Listed below are 10 films that contain nitrogen with their electron affinity and ionisation energy. The values were calculated in VASP at the LDA level.

```
crystal         crystal structure                    film  electron affinity (eV)  ionisation energy (eV)
SiGeSnN4(010)              P2_1/m                   4.7 Å                    5.93                   6.033
In3As2N(11-20)               P3m1                   6.0 Å                    4.76                   5.080
In4As3N(11-20)                R3m                   8.1 Å                    4.64                   5.259
ScInN2(010)                  C2/m                   6.4 Å                    4.34                   4.636
YN(001)                         –  12 Å, Y at the surface                    3.45                   3.483
LuScAlN3(010)                Imm2                   9.0 Å                    3.42                   3.800
LuYN2(110)                 P4/mmm                   7.1 Å                    3.31                   3.446
Sc2InN3(11-20)               P3m1                   3.4 Å                    2.92                   4.349
SrHfN2(11-20)                R-3m                   4.9 Å                    2.77                   2.918
ScAlN2(11-20)                 R3m                   9.7 Å                    2.46                   4.499
```

- The calculated ionisation energy was highest for SiGeSnN4(010) (6.033 eV) and lowest for SrHfN2(11-20) (2.918 eV).
- Crystals with a higher ionisation energy mostly had a larger electron affinity as well.
- One counterexample was ScAlN2(11-20), whose ionisation energy of 4.499 eV was higher than that of YN(001), at 3.483 eV. Its electron affinity, 2.46 eV, was nevertheless smaller than the 3.45 eV found for YN(001).